# Calculated Debye temperature, longitudinal speed of sound and maximum zone-centre phonon frequency without LO shift for crystals that contain oxygen

Below are 17 crystals that contain oxygen. For each, the Debye temperature, longitudinal speed of sound and maximum zone-centre phonon frequency without LO shift were calculated with PET-OMAD-S, using UPET.

| crystal | structure | elastic Debye temperature (K) | longitudinal speed of sound (km/s) | max. phonon at Γ, no LO shift (cm⁻¹) |
|---|---|---|---|---|
| La2WO6 | Ccce | 238.52 | 3.113 | 895.9 |
| YAsO4 | I4_1/amd | 485.48 | 6.604 | 850.9 |
| SnSiO4 | I4_1/amd | 615.80 | 7.689 | 977.3 |
| Li4WO4 | I4/m | 589.21 | 6.248 | 824.0 |
| NbO | Pm-3m | 574.49 | 7.307 | 480.8 |
| LiInO2 | I4_1/amd | 498.28 | 5.873 | 555.1 |
| Li2CrO4 | Cmcm | 442.95 | 5.479 | 953.1 |
| Al2O3 | R-3c | 1002.44 | 10.560 | 725.6 |
| NbGaO4 | P2/c | 536.39 | 7.053 | 794.8 |
| NbAlO4 | P2/c | 620.41 | 7.862 | 820.3 |
| La3Si2N3O4 | Immm | 549.92 | 6.676 | 929.9 |
| CaCdO2 | P4/mmm | 464.54 | 5.982 | 395.7 |
| K2O | antifluorite | 271.38 | 4.378 | 196.2 |
| GaAuO2 | R-3m | 355.24 | 4.893 | 642.5 |
| Ba2GaSbO6 | P4/mmm | 499.19 | 6.034 | 641.9 |
| Na2O | antifluorite | 479.45 | 6.061 | 274.3 |
| SiO2 | P4_12_12 | 531.49 | 5.288 | 1165.0 |

On the whole, the Debye temperature is higher where the longitudinal speed of sound is higher. This is a tendency, not a law. Na2O is an exception. Its longitudinal speed of sound is higher than that of SiO2 (6.061 km/s against 5.288 km/s). Yet its Debye temperature, 479.45 K, is lower than that of SiO2, 531.49 K. NbGaO4 and Li4WO4 also run against the tendency. With 7.053 km/s, the longitudinal speed of sound of NbGaO4 is higher than the 6.248 km/s of Li4WO4. The Debye temperature of NbGaO4, at 536.39 K, is lower than that of Li4WO4, at 589.21 K.